**Results for films that contain nitrogen: electron affinity and minimum direct gap**

Listed below are the electron affinity and minimum direct gap of 7 films that contain nitrogen. All values were calculated at the PW91 level, with SIESTA used throughout. The calculations were based on structures relaxed in advance with PBE.

```
crystal         crystal structure                    film  electron affinity (eV)  minimum direct gap (eV)
InBPN(11-20)                 P3m1                   5.1 Å                   4.530                     0.59
GaInN2(11-20)                 R3m                  10.2 Å                   4.527                     0.71
Ta3N5(001)                   Cmcm                   5.2 Å                   4.436                     0.78
Sc2GaN3(10-10)              P-3m1                   8.2 Å                   3.235                     0.95
Al2PN(11-20)                 P3m1                   8.7 Å                   3.822                     1.12
ScAlN2(11-20)                   –  9 Å, Al at the surface                   2.718                     1.43
Sc3AlN4(11-20)               R-3m                   6.3 Å                   2.400                     1.50
```

Of all entries, InBPN(11-20) has the largest electron affinity and Sc3AlN4(11-20) the smallest, with 4.530 eV and 2.400 eV respectively. The electron affinity and the minimum direct gap are found to change in opposite directions in most cases. Al2PN(11-20) goes against this: its electron affinity is larger than that of Sc2GaN3(10-10) (3.822 eV against 3.235 eV), yet its minimum direct gap is larger (1.12 eV against 0.95 eV). For the 3 entries that contain scandium, the electron affinity averages 2.784 eV. The remaining entries average 4.329 eV.